This table holds calculated formation energy and volume per atom for 18 crystals of space group Imm2. The calculations used LDA and were run in SIESTA. The mean atomic mass needs no calculation. It is fixed by the formula.

| crystal | formation energy (eV/atom) | volume per atom (Å³) | mean atomic mass (u) |
|---|---|---|---|
| SnC | 1.0801 | 17.265 | 65.4 |
| CuAuSn2 | -0.0757 | 19.879 | 124.5 |
| In7P6N | -0.1713 | 23.483 | 71.7 |
| Ga2B3AsN4 | -0.6932 | 9.234 | 30.3 |
| Zn7SeS6 | -0.9236 | 18.954 | 52.1 |
| Si5GeC4 | -0.0025 | 11.737 | 26.1 |
| Nb2WMoSe8 | -0.7415 | 20.498 | 91.4 |
| TiNbIr2O8 | -2.2774 | 10.648 | 54.4 |
| Hf3Si3N8 | -1.6503 | 10.871 | 52.3 |
| ZnCd2Hg2S5 | -0.5905 | 23.275 | 85.2 |
| ZrHf2W2N5 | -1.6720 | 10.699 | 88.6 |
| Ga2InAs3 | -0.2801 | 24.159 | 79.8 |
| TiTaNbN3 | -1.8825 | 9.982 | 60.6 |
| Zn5TeSe2S2 | -0.5717 | 21.922 | 67.7 |
| In5Sb3P2 | -0.1107 | 30.070 | 100.1 |
| AgAuSn2 | -0.0663 | 21.913 | 135.6 |
| CdHg4Te5 | -0.1563 | 33.627 | 155.3 |
| Al2BP3 | -0.4122 | 16.979 | 26.3 |

Where the volume per atom is larger, the mean atomic mass is mostly higher too. In7P6N and CuAuSn2 go against this tendency. In7P6N has the larger volume per atom of the two (23.483 Å³ against 19.879 Å³). Yet its mean atomic mass is lower: 71.7 u against 124.5 u. Zn5TeSe2S2 and AgAuSn2 have nearly the same volume per atom, 21.922 Å³ and 21.913 Å³. Their mean atomic masses differ clearly: 67.7 u against 135.6 u. Densities from LDA are usually slightly too high, because the volumes are slightly smaller than measured. Calculations of this kind do not show whether all of these crystals can be made. Some exist only on paper.